The mean nearest-neighbour distance and maximum zone-centre phonon frequency without LO shift of 10 crystals that contain tin were calculated with PBEsol, using Quantum ESPRESSO, and are collected in the table.

\begin{tabular}{lrrr}
\hline
crystal & structure & mean nearest-neighbour distance (Å) & max. phonon at Γ, no LO shift (cm⁻¹) \\
\hline
Si2SnC & Fmm2 & 1.9884 & 688.54 \\
SnAs & rock salt & 2.8543 & 96.93 \\
ZrGe2SnO6 & R3m & 2.0006 & 774.19 \\
CdSnF6 & R-3 & 2.0128 & 584.08 \\
Sc3SnB & Pm-3m & 2.4900 & 488.41 \\
PtSnS4 & P2/m & 2.4087 & 371.82 \\
Ge3SnO8 & P2 & 1.8870 & 769.94 \\
SnO2 & C2/c & 1.9715 & 847.45 \\
SnF2 & fluorite & 2.5109 & 228.48 \\
MgSnN2 & R-3m & 2.2265 & 585.04 \\
\hline
\end{tabular}

There is a general tendency for the mean nearest-neighbour distance to decrease as the maximum zone-centre phonon frequency without LO shift increases. ZrGe2SnO6 and Si2SnC go against this: ZrGe2SnO6 has the higher maximum zone-centre phonon frequency without LO shift (774.19 cm⁻¹ against 688.54 cm⁻¹), yet its mean nearest-neighbour distance is larger (2.0006 Å against 1.9884 Å).

SnO2 has the highest maximum zone-centre phonon frequency without LO shift in the table (847.45 cm⁻¹) and SnAs the lowest (96.93 cm⁻¹). Splitting the table, the 3 crystals that contain oxygen average 797.19 cm⁻¹ in maximum zone-centre phonon frequency without LO shift, while the others average 434.76 cm⁻¹.